Minimum optical phonon frequency, band gap and refractive index in a set of crystals of space group P6_3/mmc

This table reports calculated minimum optical phonon frequency, band gap and refractive index for 7 crystals of space group P6_3/mmc. The calculations were made with PBEsol in VASP.

| crystal | min. optical phonon at Γ (cm⁻¹) | band gap (eV) | long-wavelength refractive index |
|---|---|---|---|
| K3Mo2BrO7 | 28.5 | 3.1 | 1.7 |
| TiO2 | 20.1 | 3.3 | 1.8 |
| LiScO2 | −121.4 | 3.7 | 1.9 |
| LaLuO3 | 57.8 | 3.1 | 2.1 |
| AlN | 271.0 | 3.3 | 2.2 |
| Sc2SO2 | 100.4 | 1.9 | 2.5 |
| AlAuO2 | 58.4 | 0.7 | 3.0 |

As a tendency, the refractive index and the minimum optical phonon frequency rise together: the crystals whose refractive index is higher are mostly those whose minimum optical phonon frequency is higher. Compared with K3Mo2BrO7, LiScO2 has a higher refractive index, 1.9 against 1.7. Its minimum optical phonon frequency, however, is lower: −121.4 cm⁻¹ for LiScO2 and 28.5 cm⁻¹ for K3Mo2BrO7. Another case I found runs against the trend as well. For AlAuO2 the refractive index is 3.0 and for AlN it is 2.2, so AlAuO2 has the higher refractive index. Even so, the minimum optical phonon frequency of AlAuO2, 58.4 cm⁻¹, is lower than that of AlN, 271.0 cm⁻¹. Negative entries in this table of phonon frequencies denote imaginary frequencies, and they show that the structure is not stable as given.